The table below lists the distance to the site's neighbours, density of states near the Fermi level and change in volume per atom of 6 zinc-doped crystals that contain phosphorus. All values were calculated with PBE using VASP 6.6.1.

\begin{tabular}{lrrrrr}
\hline
crystal & crystal structure & defect & mean distance to neighbours (Å) & DOS within 0.4 eV of the Fermi level (states/eV per atom) & change in volume (\%) \\
\hline
InPt5P & P4/mmm & Zn-doped, cell of 28 atoms & 2.8302 & 0.265 & -1.2 \\
LaNi2P2 & I4/mmm & Zn-doped, cell of 25 atoms & 2.4025 & 0.588 & 4.7 \\
InBP2 & R3m & Zn-doped, cell of 28 atoms & 2.3213 & 0.127 & -3.3 \\
AlGaPN & Pmm2 & Zn-doped, cell of 32 atoms & 2.2401 & 0.123 & -0.2 \\
Al3PN2 & P3m1 & Zn-doped, cell of 36 atoms & 2.1374 & 0.069 & 0.3 \\
AlB4PN4 & R3m & Zn-doped, cell of 40 atoms & 1.8273 & 0.071 & 1.4 \\
\hline
\end{tabular}

The values of the density of states near the Fermi level extend from 0.069 states/eV per atom, obtained for Zn-doped Al3PN2, up to 0.588 states/eV per atom, obtained for Zn-doped LaNi2P2. As a rule, though not without exceptions, the crystals with the higher densities of states near the Fermi level are also those with the larger distances to the site's neighbours. Comparison of Zn-doped LaNi2P2 with Zn-doped InPt5P shows a departure from this pattern. The density of states near the Fermi level of Zn-doped LaNi2P2 is higher (0.588 states/eV per atom compared with 0.265 states/eV per atom), whereas its distance to the site's neighbours is smaller (2.4025 Å compared with 2.8302 Å). The 3 crystals that contain aluminium have a mean density of states near the Fermi level of 0.088 states/eV per atom, while the mean for the remaining crystals is 0.327 states/eV per atom.